Work function, surface energy and band gap of films with (11-20) faces: calculated values

For 14 films with (11-20) faces, the work function, surface energy and band gap were computed with r2SCAN+rVV10 in the unnamed code, and the results appear in the table.

```
crystal         crystal structure    film  work function (eV)  surface energy (J/m²)  band gap (eV)
TaWC(11-20)                  P3m1   7.7 Å                 4.0                  3.998            0.0
NbN(11-20)                WC type   8.8 Å                 4.2                  3.538            0.0
Ta2BP(11-20)                 R-3m   8.3 Å                 4.5                  2.887            0.0
LaY4N5(11-20)                R-3m   5.3 Å                 2.7                  2.655            0.0
Si3PbC4(11-20)               P3m1   4.9 Å                 4.8                  2.116            0.0
Al3Ni2(11-20)               P-3m1   8.0 Å                 4.9                  2.078            0.0
Al3NiPt(11-20)               P3m1   8.3 Å                 4.8                  1.896            0.0
AuPt(11-20)               WC type   9.7 Å                 5.2                  1.836            0.0
CoPtSi4(11-20)               R-3m   5.8 Å                 5.0                  1.775            0.0
WMoN2(11-20)                 P3m1   4.4 Å                 3.6                  1.712            0.0
ThAl2(11-20)               P6/mmm  11.0 Å                 4.2                  1.694            0.0
LiOsO3(11-20)                R-3c   7.6 Å                 5.3                  1.679            0.0
MoGeO2(11-20)                R-3m   4.2 Å                 3.8                  1.494            0.0
LaI(11-20)              NiAs type   8.0 Å                 2.3                  0.770            0.0
```

The highest surface energy belonged to TaWC(11-20) (3.998 J/m²), the lowest to LaI(11-20) (0.770 J/m²). Knowing the work function of a crystal here said little about its surface energy.